With PET-OMat-S in UPET, the distance to the site's neighbours and change in volume per atom were calculated for 10 arsenic-doped crystals. The results are listed in the table.

| crystal | crystal structure | defect | mean distance to neighbours (Å) | change in volume (%) |
|---|---|---|---|---|
| HfO2 | P2_1/c | As-doped, cell of 24 atoms | 2.5683 | 3.33 |
| Cd5Te2SeS2 | R3m | As-doped, cell of 30 atoms | 2.6019 | −1.47 |
| W2MoSi4Ge2 | Imm2 | As-doped, cell of 27 atoms | 2.6964 | 0.92 |
| TaMnSi | P-62m | As-doped, cell of 27 atoms | 2.4879 | 0.57 |
| TaSiC2 | P3m1 | As-doped, cell of 36 atoms | 2.4550 | 2.76 |
| Ag2Te | P2_1/c | As-doped, cell of 24 atoms | 2.7922 | −2.14 |
| Na2Sr2CS | P-6 | As-doped, cell of 36 atoms | 3.0974 | 1.26 |
| KNaSe | half-Heusler | As-doped, cell of 24 atoms | 3.2201 | 1.09 |
| PdS | P4_2/m | As-doped, cell of 32 atoms | 2.4280 | 0.84 |
| NbGeSb | P4/nmm | As-doped, cell of 24 atoms | 3.0255 | −1.34 |

The distance to the site's neighbours ranges from 2.4280 Å for As-doped PdS to 3.2201 Å for As-doped KNaSe. No clear tendency links the distance to the site's neighbours to the change in volume per atom in these data. If only the 3 crystals that contain silicon are taken, the mean distance to the site's neighbours is 2.5464 Å. For the others, the mean is 2.8191 Å.